## Point defects in crystals that contain silicon: outward shift of the neighbours and maximum shift of a host atom

The outward shift of the neighbours and maximum shift of a host atom given here for 12 point defects in crystals that contain silicon are computed values. They come from PBEsol calculations carried out with GPAW 26.7.0.

<table>
<tr><th>crystal</th><th>crystal structure</th><th>defect</th><th>mean outward shift of neighbours (Å)</th><th>max. shift of a host atom (Å)</th></tr>
<tr><td>CoSi</td><td>P2_13</td><td>Co-on-Si antisite, cell of 32 atoms</td><td>0.0</td><td>0.10</td></tr>
<tr><td>Si9Ge</td><td>R3m</td><td>Si vacancy (site 8 of 9), cell of 39 atoms</td><td>-0.3</td><td>0.75</td></tr>
<tr><td>SiGe7</td><td>P3m1</td><td>Ge vacancy (site 2 of 7), cell of 31 atoms</td><td>-0.3</td><td>0.46</td></tr>
<tr><td>SiGe2Sn</td><td>P3m1</td><td>Ge-on-Si antisite (site 3 of 3), cell of 36 atoms</td><td>0.0</td><td>0.04</td></tr>
<tr><td>Si2Ge</td><td>P3m1</td><td>Si vacancy (site 1 of 8), cell of 47 atoms</td><td>-0.3</td><td>0.40</td></tr>
<tr><td>Si11Ge</td><td>Cm</td><td>Si vacancy (site 3 of 11), cell of 35 atoms</td><td>-0.2</td><td>0.30</td></tr>
<tr><td>SiGe</td><td>P3m1</td><td>Ge-on-Si antisite (site 4 of 4), cell of 32 atoms</td><td>0.0</td><td>0.04</td></tr>
<tr><td>Si7Ge3</td><td>R3m</td><td>Si vacancy (site 7 of 7), cell of 29 atoms</td><td>-0.4</td><td>0.52</td></tr>
<tr><td>RuSi</td><td>CsCl type</td><td>Ru vacancy, cell of 31 atoms</td><td>-0.1</td><td>0.11</td></tr>
<tr><td>Si2GeSn</td><td>R3m</td><td>Si-on-Ge antisite, cell of 28 atoms</td><td>0.0</td><td>0.05</td></tr>
<tr><td>Si3Ge</td><td>R3m</td><td>Ge vacancy, +1.5% biaxial strain in the (0001) plane, cell of 27 atoms</td><td>-0.2</td><td>0.26</td></tr>
<tr><td>Si5Ge3</td><td>Amm2</td><td>Si vacancy (next to 4 Ge), cell of 31 atoms</td><td>-0.3</td><td>0.30</td></tr>
</table>

Maximum shift of a host atom and outward shift of the neighbours tend to move in opposite directions. Where the maximum shift of a host atom is larger, the outward shift of the neighbours is usually smaller. The Si vacancy in Si9Ge and the Si vacancy in Si7Ge3 run against this trend. The Si vacancy in Si9Ge has the larger maximum shift of a host atom (0.75 Å against 0.52 Å). Yet its outward shift of the neighbours is larger, at -0.3 Å against -0.4 Å.